Below are 9 single layers. For each, the band gap and mean nearest-neighbour distance were calculated with revTPSS, using VASP 6.6.1.

| crystal | band gap (eV) | mean nearest-neighbour distance (Å) |
|---|---|---|
| Cd2SeS | 0.481 | 2.69 |
| HfSeS | 0.801 | 2.58 |
| Pb8Se5S3 | 1.472 | 2.76 |
| W2MoTe3Se2S | 1.431 | 2.55 |
| ZrSeS | 0.729 | 2.61 |
| C | 0.000 | 1.42 |
| Ga2SeS | 2.435 | 2.40 |
| GeSb2Te4 | 0.435 | 2.96 |
| Si | 0.000 | 2.25 |

Here the mean nearest-neighbour distance does not follow the band gap in any clear way. On average, the band gap is 1.225 eV for the 6 crystals that contain sulfur, and 0.145 eV for the rest.